### Crystals that contain silver: density and mean nearest-neighbour distance

For 10 crystals that contain silver, the density and mean nearest-neighbour distance were calculated with PET-MAD-S 1.6 using UPET, and the results are given below. Unlike the other columns, the mean atomic mass is determined by the composition alone and does not come from the calculations.

```
crystal     structure  density (g/cm³)  mean atomic mass (u)  mean nearest-neighbour distance (Å)
AgI              Cmcm             6.85                 117.4                                2.963
Ag2Te          P2_1/c             8.22                 114.4                                2.873
LiCdAg2        P4/mmm             8.12                  83.8                                2.767
NiCuAgSn        F-43m             9.69                  87.2                                2.688
InCuAg          P-6m2             9.26                  95.4                                2.666
AlGaAg2Te4       P3m1             5.45                 102.9                                2.642
ScAgSe2         I-42d             4.66                  77.7                                2.597
KAg2PS4         I-42m             3.79                  51.8                                2.332
Ag2H        CdI2 type             9.55                  72.2                                2.155
LiTaNbAgO6         R3             6.99                  48.5                                1.974
```

At the upper end of the range of mean nearest-neighbour distance lies AgI with 2.963 Å. At the lower end lies LiTaNbAgO6 with 1.974 Å. For most crystals in the table, a higher mean atomic mass is accompanied by a larger mean nearest-neighbour distance. One deviation is found for AlGaAg2Te4 and LiCdAg2. The mean atomic mass is 102.9 u for AlGaAg2Te4 and 83.8 u for LiCdAg2, while the mean nearest-neighbour distance is 2.642 Å and 2.767 Å, so the mean nearest-neighbour distance of AlGaAg2Te4 is smaller despite its higher mean atomic mass.